Using VASP 6.6.1 at the rSCAN level, we computed the minimum direct gaps of 14 crystals that contain nitrogen. The table collects these results. Each crystal structure was first relaxed with PBE, and the calculations started from these geometries. Unlike the other values, the mean atomic mass needs no calculation beyond the formula.

```
crystal	structure	minimum direct gap (eV)	mean atomic mass (u)
Al2In2BN5	R3m	0.7	36.44
Mg3Si2SnN6	P31m	0.7	27.65
Y2Si3N4O3	P-42_1m	3.9	30.51
ScGaInN3	I4mm	1.4	45.25
Si5GeN8	R-3m	2.9	23.22
NaSe2N	Imm2	0.5	48.73
NaNO2	Imm2	3.0	17.25
YInN2	P4/nmm	1.2	57.94
YGa2InN4	Pmm2	0.4	49.90
GaAlN2	R3m	3.0	31.18
ScGaN2	P3m1	2.6	35.67
Lu2ZrS2N2	P-6m2	1.6	76.19
Ge5SnN8	Pm	1.8	42.42
AlN	wurtzite	4.7	20.49
```

Crystals with a higher mean atomic mass mostly have a smaller minimum direct gap, although this is a tendency rather than a strict rule. The tendency does not hold for Ge5SnN8 and Mg3Si2SnN6. The mean atomic mass of Ge5SnN8 is higher, 42.42 u against 27.65 u, but its minimum direct gap, 1.8 eV, is larger than that of Mg3Si2SnN6, 0.7 eV. Split the table into the 4 crystals that contain indium and the rest. The mean minimum direct gap is 0.9 eV in the first group and 2.5 eV in the second.